Calculation setup: PBEsol, code GPAW 26.7.0. The table gives band gaps for 11 crystals with the zinc-blende structure. Geometries come from an earlier relaxation with r2SCAN. Mean atomic mass comes from the formula alone, not from the calculations.

```
crystal	band gap (eV)	mean atomic mass (u)
PtS	0.00	113.57
GaBi	0.00	139.35
CuCl	0.18	49.50
CuI	0.76	95.22
CdS	0.97	72.23
ZnTe	1.18	96.49
ZnSe	1.21	72.18
ZnS	2.03	48.72
MgTe	2.21	75.95
BeTe	2.95	68.31
BeO	7.40	12.51
```

The substitution series ZnS 2.03 eV, ZnSe 1.21 eV, ZnTe 1.18 eV shows band gap falling with every step down the group. Sorting by mean atomic mass roughly reverses the order by band gap, with a higher mean atomic mass usually meaning a smaller band gap. The tendency breaks for MgTe and CuCl. Although the mean atomic mass of MgTe (75.95 u) is higher than that of CuCl (49.50 u), the band gap of MgTe (2.21 eV) is larger than that of CuCl (0.18 eV).